## Exercise: substitution energy, change in volume per atom and distance to the site's neighbours for a set of point defects in crystals that contain oxygen

The values in the table were not taken from experiment but calculated with r2SCAN in VASP: they gave the substitution energy, change in volume per atom and distance to the site's neighbours of 10 point defects in crystals that contain oxygen.

<table>
<tr><th>crystal</th><th>crystal structure</th><th>defect</th><th>substitution energy (eV)</th><th>change in volume (%)</th><th>mean distance to neighbours (Å)</th></tr>
<tr><td>WO3</td><td>P4/ncc</td><td>Bi-doped, cell of 32 atoms</td><td>8.46</td><td>-1.0</td><td>2.0551</td></tr>
<tr><td>AlInO3</td><td>P6_3/mmc</td><td>P-doped, cell of 30 atoms</td><td>7.76</td><td>5.2</td><td>2.2380</td></tr>
<tr><td>BPO4</td><td>I-4</td><td>Cd-doped, cell of 30 atoms</td><td>6.06</td><td>15.9</td><td>2.1106</td></tr>
<tr><td>Ba2NbFeO6</td><td>Fm-3m</td><td>Sn-doped, cell of 40 atoms</td><td>5.77</td><td>-0.2</td><td>2.0858</td></tr>
<tr><td>HfSn3O8</td><td>Pmmm</td><td>Fe-doped, cell of 24 atoms</td><td>2.71</td><td>-2.7</td><td>1.9469</td></tr>
<tr><td>CaH2CClO3</td><td>C2/m</td><td>Mg-doped, cell of 32 atoms</td><td>2.15</td><td>-3.3</td><td>2.3288</td></tr>
<tr><td>Sc2Si2O7</td><td>Fd-3m</td><td>La-doped, cell of 44 atoms</td><td>1.61</td><td>3.3</td><td>2.2715</td></tr>
<tr><td>MgRh2O4</td><td>spinel</td><td>Ru-doped, cell of 28 atoms</td><td>0.29</td><td>0.2</td><td>2.0719</td></tr>
<tr><td>NbPO5</td><td>P4/nmm</td><td>Ta-doped, cell of 28 atoms</td><td>-0.54</td><td>-0.4</td><td>1.9440</td></tr>
<tr><td>PbO2</td><td>P4_2/mnm</td><td>Sn-doped, cell of 24 atoms</td><td>-2.55</td><td>-2.0</td><td>2.0883</td></tr>
</table>

We found no clear connection between change in volume per atom and distance to the site's neighbours among these crystals. The distance to the site's neighbours was largest for Mg-doped CaH2CClO3 and smallest for Ta-doped NbPO5, with values of 2.3288 Å and 1.9440 Å.

The defects carried no charge. Their energies assumed that atoms were exchanged with the pure elements.